**Films that contain carbon: calculated electron affinity, ionisation energy and band gap**

We calculated the electron affinity, ionisation energy and band gap of 13 films that contain carbon with PBE0@PBE, using GPAW 26.7.0, and collect the results in the table below. The geometries underlying these results were relaxed with PBE in a preceding step.

```
crystal         crystal structure             film  electron affinity (eV)  ionisation energy (eV)  band gap (eV)
LiBC(11-20)              P6_3/mmc            4.1 Å                   2.789                   4.380            1.6
TaGaC2(11-20)                 R3m            5.2 Å                   3.211                   4.642            1.4
ZrCdSeC(11-20)               P3m1            4.0 Å                   2.095                   4.959            2.9
Al2CS(11-20)                  R3m            8.6 Å                   3.430                   5.536            2.1
SiSnC2(11-20)                P3m1            8.4 Å                   4.005                   5.682            1.7
SiC3(11-20)                   R3m            5.7 Å                   4.020                   5.935            1.9
Na4ZrCO6(100)                  C2            9.3 Å                   0.946                   6.013            5.1
SiC(110)              zinc blende  6.2 Å, H-capped                   2.048                   6.136            4.1
Li2CN2(100)                I4/mmm            7.4 Å                   0.864                   6.156            5.3
SrCO3(110)                   Pnma            8.4 Å                   1.558                   7.139            5.6
Si2CN4(100)                  Aea2           13.8 Å                   1.974                   7.845            5.9
Li2CO3(001)                  C2/c           11.5 Å                   0.402                   7.924            7.5
SiCO4(010)                     Cc           11.7 Å                   4.122                  10.146            6.0
```

A higher ionisation energy is, for most of the crystals, accompanied by a larger band gap. This trend is not without exceptions. SiSnC2(11-20) has a higher ionisation energy than ZrCdSeC(11-20) (5.682 eV against 4.959 eV), yet its band gap is smaller (1.7 eV against 2.9 eV). The ionisation energy of SiC3(11-20) (5.935 eV) is close to that of Na4ZrCO6(100) (6.013 eV), while the band gap of SiC3(11-20) (1.9 eV) departs clearly from that of Na4ZrCO6(100) (5.1 eV).